### Single layers: mean nearest-neighbour distance, effective electron mass and effective hole mass

The table lists the mean nearest-neighbour distance, effective electron mass and effective hole mass of 8 single layers, calculated with rSCAN in GPAW.

```
crystal     mean nearest-neighbour distance (Å)  electron mass (mₑ)  hole mass (mₑ)
Mo3Te3SeS2                               2.5312               0.602           8.822
CdF2                                     2.2448               0.545           1.741
CdSnTe2                                  2.8265               0.313           0.772
CdI2                                     3.0125               0.474           0.755
MoTeSe                                   2.5992               0.565           0.753
MgI2                                     2.9373               0.395           0.637
CaI2                                     3.1505               0.653           0.609
CdSnS2                                   2.4903               0.371           0.600
```

In this table, effective electron mass and mean nearest-neighbour distance show no clear relation. The 4 crystals that contain cadmium have a mean effective electron mass of 0.426 mₑ, the others one of 0.554 mₑ.